Crystals of three elements: calculated basal-plane lattice thermal conductivity at 300 K and mean nearest-neighbour distance

The basal-plane lattice thermal conductivity at 300 K and mean nearest-neighbour distance of 7 crystals of three elements were calculated with r2SCAN in the unnamed code, and the results are collected in the following table.

```
crystal           basal-plane lattice thermal conductivity at 300 K (W/(m K))  mean nearest-neighbour distance (Å)
HgCdTe2 (P-4m2)                                                          1.36                               2.8404
NaIO3 (P6_3)                                                             1.76                               1.9118
LiIO3 (P6_3)                                                             2.18                               1.8639
NaNbO3 (R3c)                                                             3.73                               1.9869
LiNbO3 (R3c)                                                             4.00                               1.9129
LuPO4 (I4_1/amd)                                                        14.20                               1.6600
GaIn3As4 (P3m1)                                                         16.45                               2.5722
```

In this set of crystals, knowing the mean nearest-neighbour distance tells us little about the basal-plane lattice thermal conductivity at 300 K. Of all the crystals in the table, HgCdTe2 has the largest mean nearest-neighbour distance, 2.8404 Å, and LuPO4 the smallest, 1.6600 Å.